**Defect formation energy and density of states near the Fermi level of point defects in crystals that contain yttrium**

The table lists defect formation energy and density of states near the Fermi level for 17 point defects in crystals that contain yttrium. All values were calculated with PBEsol in the unnamed code.

\begin{tabular}{lrrrr}
\hline
crystal & crystal structure & defect & defect formation energy (eV) & DOS within 0.4 eV of the Fermi level (states/eV per atom) \\
\hline
Y8SbAs3Te4 & R-3m & Y vacancy (next to 3 As and 3 Te), cell of 31 atoms & 2.7 & 0.3 \\
Y8C3N & R-3m & Y vacancy (next to 2 C and 1 N), cell of 23 atoms & 3.4 & 0.8 \\
YC6 & P6\_3/mmc & C vacancy, cell of 41 atoms & 2.3 & 0.2 \\
YCu2 & Imma & Cu vacancy, cell of 23 atoms & 0.7 & 0.6 \\
Y3Pd4 & R-3 & N interstitial, cell of 29 atoms & -0.5 & 0.5 \\
LuYB4C4 & P4/m & Y-on-Lu antisite, cell of 40 atoms & -0.3 & 0.2 \\
YMnCo & Imma & Y vacancy, cell of 35 atoms & 2.1 & 1.2 \\
LaYZn5Pd5 & P3m1 & Zn-on-Pd antisite (next to 3 La, 3 Pd and 6 Zn), cell of 36 atoms & 0.8 & 0.4 \\
YInN2 & P4/mmm & Y interstitial, cell of 33 atoms & 2.2 & 0.1 \\
YIn5Co & P4/mmm & Co vacancy, cell of 27 atoms & 0.7 & 0.4 \\
Y3Hf3CoHg2 & Amm2 & Y-on-Hf antisite (next to 2 Co), cell of 27 atoms & 0.0 & 1.1 \\
YAlRu3Si & P-6m2 & Al-on-Y antisite, cell of 36 atoms & 3.1 & 0.9 \\
Th3Y & Cu3Au type & Th vacancy, cell of 31 atoms & 2.0 & 1.6 \\
YNi2B2C & I4/mmm & B vacancy, cell of 29 atoms & 2.3 & 0.3 \\
YCu & CsCl type & Cu vacancy, cell of 31 atoms & 0.6 & 0.8 \\
Y2CS & R-3m & Cu interstitial, cell of 29 atoms & 2.0 & 0.1 \\
YGa3Pt & I-4m2 & Ga vacancy (4-fold site), cell of 24 atoms & 0.5 & 0.5 \\
\hline
\end{tabular}

No clear link between defect formation energy and density of states near the Fermi level appears here. The Y vacancy in Y8C3N has the highest defect formation energy in the table, at 3.4 eV. The N interstitial in Y3Pd4 has the lowest defect formation energy, at -0.5 eV. All defects here are neutral. Energies refer to atoms exchanged with the pure elements.